### Calculated volume per atom, density and effective electron mass of crystals of space group P4/nbm

For 6 crystals of space group P4/nbm, the volume per atom, density and effective electron mass were calculated with PBE. The calculations were run in VASP 6.6.1, and the results are collected in the table. The mean atomic mass is not a calculated result but follows from the formula.

| crystal | volume per atom (Å³) | mean atomic mass (u) | density (g/cm³) | electron mass (mₑ) |
|---|---|---|---|---|
| SiCO4 | 6.94 | 17 | 4.153 | 0.281 |
| ZrTiO4 | 10.77 | 34 | 5.220 | 3.182 |
| ZrHfS4 | 20.62 | 66 | 5.342 | 0.567 |
| ZrHfSe4 | 24.08 | 98 | 6.731 | 0.556 |
| LaAl2BiO6 | 11.08 | 50 | 7.463 | 0.612 |
| BaSn2PbO6 | 14.38 | 68 | 7.830 | 0.512 |

The volume per atom of ZrHfSe4, 24.08 Å³, is the largest value in the table. At the other end, 6.94 Å³ is obtained for SiCO4. Crystals with a higher mean atomic mass tend to have a larger volume per atom as well. An exception is found for BaSn2PbO6 and ZrHfS4: the mean atomic mass of BaSn2PbO6 is higher (68 u against 66 u), yet its volume per atom is smaller (14.38 Å³ against 20.62 Å³). A mean volume per atom of 18.49 Å³ is found for the 3 crystals that contain zirconium, compared with 10.80 Å³ for the rest.